**Results for sheets that contain germanium: band gap and mean nearest-neighbour distance**

Calculations with PBE in GPAW give the band gap and mean nearest-neighbour distance for each of the 13 sheets that contain germanium in the table.

```
crystal        band gap (eV)  mean nearest-neighbour distance (Å)
ZnGeO2                  1.75                                 2.02
Ge3AsP2                 1.52                                 2.39
Ge3Sn4PbSe8             1.12                                 2.66
GeSn4Pb3Se8             1.05                                 2.73
InGeBiS4                0.30                                 2.63
Ge2Sn2Te3SeS4           0.00                                 2.60
Ge2Se3S                 0.00                                 2.51
GeSnTe2S2               0.00                                 2.62
GeSn2Te5Se              0.00                                 2.83
CrMoGe2S6               0.00                                 2.32
MoGeTe3                 0.00                                 2.63
HfGe3Se6S2              0.00                                 2.56
GeSnTeSeS2              0.00                                 2.58
```

The mean nearest-neighbour distance ranges from 2.02 Å for ZnGeO2 to 2.83 Å for GeSn2Te5Se. No clear connection between the mean nearest-neighbour distance and the band gap can be read from this table. Compare Ge3Sn4PbSe8 and InGeBiS4. With a mean nearest-neighbour distance of 2.66 Å and 2.63 Å, they are almost alike in this respect, yet the band gap is 1.12 eV for Ge3Sn4PbSe8 and 0.30 eV for InGeBiS4.